Calculations with SOGGA, carried out in VASP 6.6.1, provided the formation energy and lattice parameter a of the 8 crystals of space group I4mm given in the table. The mean atomic mass is not a calculated quantity. It follows directly from the chemical formula.

\begin{tabular}{lrrr}
\hline
crystal & mean atomic mass (u) & formation energy (eV/atom) & a (Å) \\
\hline
Zr4Ti4CuAg3 & 78.6 & -0.06 & 4.8453 \\
Zr4Ti4CdAg3 & 82.7 & -0.07 & 4.8890 \\
Zr4Ti4ZnAg3 & 78.8 & -0.08 & 4.8627 \\
Zr4Ti4Ag3Hg & 90.0 & -0.10 & 4.9033 \\
Zr4Ti4Ag3Au & 89.7 & -0.15 & 4.8881 \\
Ba2Ca2BiPS & 89.5 & -1.24 & 5.1068 \\
Ba2Ca2BiAsS & 95.8 & -1.30 & 5.1345 \\
Ba2Ca2BiSbS & 102.5 & -1.34 & 5.1932 \\
\hline
\end{tabular}

The lattice parameter a ranges from 4.8453 Å for Zr4Ti4CuAg3 to 5.1932 Å for Ba2Ca2BiSbS. The formation energies and lattice parameters a in the table are broadly anticorrelated: crystals with a higher formation energy mostly show a smaller lattice parameter a. An exception to this trend is Zr4Ti4CdAg3: its formation energy is higher than that of Zr4Ti4ZnAg3 (-0.07 eV/atom vs -0.08 eV/atom), yet its lattice parameter a is larger (4.8890 Å vs 4.8627 Å). Descending the group in the series Ba2Ca2BiPS 5.1068 Å, Ba2Ca2BiAsS 5.1345 Å, Ba2Ca2BiSbS 5.1932 Å leads to a higher lattice parameter a at every step. The mean lattice parameter a amounts to 5.1448 Å for the 3 crystals that contain calcium and to 4.8777 Å for all other crystals in the table.